### Calculated minimum direct gaps for crystals that contain arsenic

For 12 crystals that contain arsenic, we calculated the minimum direct gaps with HSE06 in the unnamed plane-wave code, and the results are collected below. The crystal structures were relaxed beforehand with PBEsol. Unlike the other columns, the mean atomic mass comes straight from the formula rather than from the calculations.

| crystal | structure | minimum direct gap (eV) | mean atomic mass (u) |
|---|---|---|---|
| ScAlAsN | P3m1 | 2.38 | 40.22 |
| Al3Ga2InAs2P4 | P1 | 2.31 | 50.75 |
| Y2BeAs2Te | P-6m2 | 2.20 | 77.38 |
| AlGa4As3P2 | I-4m2 | 2.08 | 59.26 |
| Al2In4AsP5 | Pmm2 | 1.96 | 61.92 |
| Ga3AlAs4 | R3m | 1.60 | 66.98 |
| RuAs4 | P-1 | 1.43 | 80.15 |
| AlGaInAs3 | Imm2 | 1.33 | 72.72 |
| Ni2AsBr | P-4m2 | 1.01 | 68.05 |
| Ga3Sb2As | I-4m2 | 0.70 | 87.94 |
| Ga4SbAsP2 | R3m | 0.42 | 67.19 |
| In4Sb3As | P-43m | 0.22 | 112.44 |

Crystals with a larger minimum direct gap mostly show a lower mean atomic mass, with some exceptions. One exception is RuAs4 against Ga4SbAsP2: RuAs4 has the larger minimum direct gap (1.43 eV against 0.42 eV), yet its mean atomic mass is higher, at 80.15 u compared with 67.19 u.